Crystals that contain cobalt: maximum atomic spin moment, Young's modulus and bulk modulus

Using SIESTA at the optB88-vdW level, we calculated the maximum atomic spin moment, Young's modulus and bulk modulus of 9 crystals that contain cobalt. The values are listed below.

| crystal | structure | max. spin moment of an atom (μB) | Young's modulus (GPa) | bulk modulus (GPa) |
|---|---|---|---|---|
| TiCo2Sn | Heusler | 1.0 | 193.9 | 176.53 |
| CoCl2 | R-3m | 2.5 | 33.1 | 29.68 |
| CoPt3 | Cu3Au type | 1.9 | 217.6 | 222.68 |
| FeCo | CsCl type | 2.8 | 208.9 | 176.61 |
| AlCo3 | Cu3Au type | 1.3 | 115.4 | 185.83 |
| CoIr | P4/mmm | 0.9 | 391.7 | 277.08 |
| TiMnCo2 | Heusler | 3.2 | 195.6 | 171.28 |
| CoCl2 | CdI2 type | 2.5 | 31.9 | 28.24 |
| FeCoNiPt | Pmmm | 2.9 | 262.2 | 212.62 |

Crystals with a higher Young's modulus tend to have a higher bulk modulus as well, although the trend is not perfect. TiMnCo2 and AlCo3 go against this tendency. The Young's modulus is higher for TiMnCo2 (195.6 GPa) than for AlCo3 (115.4 GPa), whereas the bulk modulus of TiMnCo2, 171.28 GPa, is lower than that of AlCo3, 185.83 GPa.